Crystals that contain gallium: minimum direct gaps

For 17 crystals that contain gallium, minimum direct gaps were calculated with PBE, using Quantum ESPRESSO. The table gives the results. Geometries were taken from LDA relaxations done before these calculations. Unlike the other columns, the mean atomic mass needs no calculation. The formula fixes it.

<table>
<tr><th>crystal</th><th>structure</th><th>minimum direct gap (eV)</th><th>mean atomic mass (u)</th></tr>
<tr><td>GaPO4</td><td>P3_121</td><td>5.001</td><td>27</td></tr>
<tr><td>Sc2AlGaO6</td><td>R3</td><td>4.653</td><td>28</td></tr>
<tr><td>ScGaO3</td><td>R-3</td><td>4.567</td><td>33</td></tr>
<tr><td>Al2GaN3</td><td>P6_3mc</td><td>3.368</td><td>28</td></tr>
<tr><td>AlGa2InO6</td><td>R3</td><td>3.201</td><td>38</td></tr>
<tr><td>ZnAlGaS4</td><td>I-4</td><td>2.988</td><td>41</td></tr>
<tr><td>Ga3AlN4</td><td>Cm</td><td>2.607</td><td>37</td></tr>
<tr><td>AlGa2N3</td><td>P3m1</td><td>2.526</td><td>35</td></tr>
<tr><td>ScGa2N3</td><td>P3m1</td><td>2.304</td><td>38</td></tr>
<tr><td>AlGa3P4</td><td>Cm</td><td>1.543</td><td>45</td></tr>
<tr><td>GaAuC2O6</td><td>R-3</td><td>1.470</td><td>39</td></tr>
<tr><td>Ga3AlAs4</td><td>Cm</td><td>0.808</td><td>67</td></tr>
<tr><td>Ga2InN3</td><td>P3m1</td><td>0.631</td><td>49</td></tr>
<tr><td>AlGaSbAs</td><td>R3m</td><td>0.518</td><td>73</td></tr>
<tr><td>Ga5InAs3P3</td><td>P3m1</td><td>0.328</td><td>65</td></tr>
<tr><td>GaCuSe2</td><td>I-42d</td><td>0.303</td><td>73</td></tr>
<tr><td>Ga4SbP3</td><td>Amm2</td><td>0.210</td><td>62</td></tr>
</table>

The table shows a tendency: a higher mean atomic mass goes mostly with a smaller minimum direct gap. AlGaSbAs and Ga4SbP3 go against this. AlGaSbAs has the higher mean atomic mass (73 u against 62 u), yet its minimum direct gap is larger: 0.518 eV against 0.210 eV. Of the crystals listed, 5 contain oxygen. For them the minimum direct gap averages 3.778 eV. The remaining crystals average 1.511 eV.